# Minimum optical phonon frequency, elastic constant C13 and elastic constant C11 of crystals of four elements

What follows is a table of minimum optical phonon frequency, elastic constant C13 and elastic constant C11 for 12 crystals of four elements, computed with PBE in VASP 6.6.1. Unlike the other columns, the mean atomic mass is simply worked out from the formula and is not a computed result.

```
crystal     structure  min. optical phonon at Γ (cm⁻¹)  C13 (GPa)  mean atomic mass (u)  C11 (GPa)
BaZn2TeC         P3m1                             60.1         31                 81.54       63.5
Hg4TeSeS2        P3m1                             17.5         29                134.13       59.8
GaBSbAs          P3m1                             34.0         32                 69.30      121.5
Al2CuAgO4       P-6m2                             63.4         66                 36.17      275.4
AlInB2N4         P3m1                             85.0        103                 27.43      248.3
Al2GaAs2N        P3m1                             59.5         45                 47.92      112.9
Sr2HfSnO6        P4/m                             54.4         92                 56.84      244.5
NaLaSn2O6      P4/mmm                            -78.7         89                 49.53      272.7
Li2PbAsN       P4/mmm                            -30.7         28                 62.00      106.7
Ga2InCuO4       P-6m2                             45.8         65                 47.73      228.1
Mg2HgTe2Se      I-4m2                             28.5         32                 97.23       61.1
SrTiAl2O6      P4/mmm                           -389.1         95                 28.54      328.6
```

On the whole, the elastic constant C11 goes up with the elastic constant C13: where the elastic constant C13 is higher, the elastic constant C11 is mostly higher too. An example that does not fit is AlInB2N4, whose elastic constant C13 of 103 GPa is higher than the 66 GPa of Al2CuAgO4, while its elastic constant C11, at 248.3 GPa, is lower than the 275.4 GPa of Al2CuAgO4. Of the crystals in the table, AlInB2N4 has the highest elastic constant C13 (103 GPa) and Li2PbAsN the lowest elastic constant C13 (28 GPa). Averaged over the 5 crystals that contain oxygen, the elastic constant C13 is 81 GPa. For the remaining crystals the mean is 43 GPa.

In the phonon table, a negative frequency is how an imaginary frequency is listed. An imaginary frequency means that the structure is not stable in this form.